For 12 crystals of space group P4mm, the density, minimum direct gap and formation energy were computed at the PBE level with the unnamed plane-wave code. The values are given in the table. Unlike the other columns, the mean atomic mass was derived from the formula rather than calculated.

```
crystal     mean atomic mass (u)  density (g/cm³)  minimum direct gap (eV)  formation energy (eV/atom)
La2BiClF2                   93.4              6.7                      0.2                     -2.5940
La2SbClF2                   78.8              5.8                      0.2                     -2.6781
La2AsClF2                   71.0              5.7                      0.3                     -2.8026
Pb2SeS                     131.4              7.6                      0.4                     -0.5528
Sc3Al2InN6                  32.3              4.9                      0.5                     -1.1512
WSO6                        39.0              5.0                      1.4                     -1.2536
NaBiO2                      66.0              6.5                      1.5                     -1.1936
TiSnPb2O6                   67.7              8.1                      2.1                     -1.8296
KLa2TaO6                    59.4              6.3                      2.3                     -2.9367
Sr2ZrTiO6                   41.0              5.0                      2.4                     -3.1750
Sr2ZrSnO6                   48.1              5.6                      2.8                     -2.7061
HfTi2Pb3O9                  69.3              8.0                      2.9                     -2.3606
```

The highest formation energy in the table was found for Pb2SeS, at -0.5528 eV/atom, and the lowest for Sr2ZrTiO6, at -3.1750 eV/atom. The minimum direct gap and the formation energy did not follow each other in any evident way. Averaged over the 4 crystals that contain lanthanum, the formation energy was -2.7529 eV/atom. The remaining crystals averaged -1.7778 eV/atom.